The table lists the shear modulus, maximum zone-centre phonon frequency without LO shift and volume per atom of 9 crystals that contain titanium. All values were calculated with PET-OMat-S in UPET 0.3.1. Whether every crystal here can be made is not shown by these calculations. Some have only been described on paper.

```
crystal           shear modulus (GPa)  max. phonon at Γ, no LO shift (cm⁻¹)  volume per atom (Å³)
TiAlB4 (Pmmm)                   183.1                                940.97                 8.498
TiO2 (fluorite)                  73.3                                549.00                 9.430
TiNbCo4 (F-43m)                 105.0                                359.66                12.430
TiTaNbSi6 (P2)                  120.1                                394.46                14.566
TiRu (CsCl type)                108.5                                214.14                14.620
TiTaCu2 (P4/mmm)                 39.9                                219.59                14.727
TiAl2Pd3 (P-3m1)                 33.1                                257.72                15.055
TiTaSiGe (Pmmm)                  54.1                                354.09                16.095
TiAlInCu (P4mm)                  51.2                                302.83                16.394
```

In most cases, a larger volume per atom comes with a lower maximum zone-centre phonon frequency without LO shift. TiTaSiGe and TiRu break the pattern. The volume per atom is 16.095 Å³ for TiTaSiGe and 14.620 Å³ for TiRu. The maximum zone-centre phonon frequency without LO shift is 354.09 cm⁻¹ for TiTaSiGe and 214.14 cm⁻¹ for TiRu, so that of TiTaSiGe is higher. TiAlB4 has the highest maximum zone-centre phonon frequency without LO shift in the table, 940.97 cm⁻¹. TiRu has the lowest, 214.14 cm⁻¹.